Mean nearest-neighbour distance, band gap and lattice parameter b for crystals of space group Pnna

Calculated values of mean nearest-neighbour distance, band gap and lattice parameter b for 6 crystals of space group Pnna follow. Method: PBEsol. Program: the unnamed code. The mean atomic mass is taken from the formula, not from any calculation.

```json
[
  {"crystal": "InCl2", "mean nearest-neighbour distance (Å)": 2.5113, "mean atomic mass (u)": 62, "band gap (eV)": 2.467, "b (Å)": 9.86},
  {"crystal": "NbBiO4", "mean nearest-neighbour distance (Å)": 1.9495, "mean atomic mass (u)": 61, "band gap (eV)": 2.971, "b (Å)": 11.66},
  {"crystal": "GaCl2", "mean nearest-neighbour distance (Å)": 2.3317, "mean atomic mass (u)": 47, "band gap (eV)": 3.404, "b (Å)": 9.46},
  {"crystal": "NbSbO4", "mean nearest-neighbour distance (Å)": 1.9433, "mean atomic mass (u)": 46, "band gap (eV)": 2.494, "b (Å)": 11.82},
  {"crystal": "NbAsO4", "mean nearest-neighbour distance (Å)": 1.8386, "mean atomic mass (u)": 39, "band gap (eV)": 2.431, "b (Å)": 11.70},
  {"crystal": "AlCl2", "mean nearest-neighbour distance (Å)": 2.2750, "mean atomic mass (u)": 33, "band gap (eV)": 3.180, "b (Å)": 9.55}
]
```

The mean nearest-neighbour distance ranges from 1.8386 Å for NbAsO4 to 2.5113 Å for InCl2. Lattice parameter b and mean nearest-neighbour distance tend to run opposite ways: a larger lattice parameter b mostly means a smaller mean nearest-neighbour distance. The tendency fails for InCl2 compared with GaCl2: lattice parameter b 9.86 Å against 9.46 Å, yet mean nearest-neighbour distance 2.5113 Å against 2.3317 Å, so its mean nearest-neighbour distance is larger despite its larger lattice parameter b. The mean nearest-neighbour distance grows steadily as one element is replaced by the next heavier member of its group (AlCl2 2.2750 Å, GaCl2 2.3317 Å, InCl2 2.5113 Å).